Maximum shift of a host atom, gap between filled and empty levels and defect formation energy for a set of sulfur vacancies in crystals that contain sulfur

The table lists the maximum shift of a host atom, gap between filled and empty levels and defect formation energy of 12 sulfur vacancies in crystals that contain sulfur, calculated with rev-vdW-DF2 in VASP.

| crystal | crystal structure | defect | max. shift of a host atom (Å) | gap between filled and empty levels (eV) | defect formation energy (eV) |
|---|---|---|---|---|---|
| ZnCdHgS3 | C2 | S vacancy (site 2 of 4), cell of 23 atoms | 1.6 | 1.053 | 1.28 |
| ZnIn2S4 | R3m | S vacancy (next to 3 In and 1 Zn), cell of 27 atoms | 1.5 | 0.681 | 1.82 |
| GeSb2S4 | R3m | S vacancy (site 1 of 4), cell of 27 atoms | 0.9 | 0.026 | 1.83 |
| TiSnSeS3 | P3m1 | S vacancy (site 2 of 6), cell of 35 atoms | 0.7 | 0.000 | 1.53 |
| ZrSnSeS3 | P3m1 | S vacancy (site 2 of 3), cell of 23 atoms | 0.7 | 0.460 | 1.64 |
| WMoTe2SeS | P3m1 | S vacancy (next to 3 Mo), cell of 35 atoms | 0.4 | 0.000 | 3.42 |
| Hf3TiS8 | P2/m | S vacancy (site 2 of 3), cell of 23 atoms | 0.4 | 0.000 | 3.02 |
| Bi2Sb2Te3S3 | R3m | S vacancy (site 1 of 3), cell of 29 atoms | 0.2 | 0.060 | 1.97 |
| Mo2TeSeS2 | P3m1 | S vacancy (site 4 of 4), cell of 35 atoms | 0.1 | 0.000 | 3.50 |
| WSeS | Pm | S vacancy (site 2 of 4), cell of 23 atoms | 0.1 | 0.669 | 3.47 |
| W2SeS3 | P3m1 | S vacancy (site 2 of 3), cell of 23 atoms | 0.1 | 0.597 | 3.46 |
| W2Te2SeS | P3m1 | S vacancy, cell of 23 atoms | 0.0 | 0.083 | 4.04 |

No crystal in the table has a defect formation energy above that of the S vacancy in W2Te2SeS, which is 4.04 eV, and none has one below that of the S vacancy in ZnCdHgS3, which is 1.28 eV. Crystals with a higher defect formation energy tend to have a smaller maximum shift of a host atom, though not without exception. Not every pair follows the tendency. The S vacancy in ZnIn2S4 has the higher defect formation energy (1.82 eV, compared with 1.53 eV for the S vacancy in TiSnSeS3), yet its maximum shift of a host atom is larger (1.5 Å, compared with 0.7 Å). If we take only the 4 crystals that contain tungsten, the mean defect formation energy is 3.60 eV. The crystals outside this group give a mean of 2.07 eV. Each defect is neutral, and its energy is counted for atoms exchanged with the pure elements.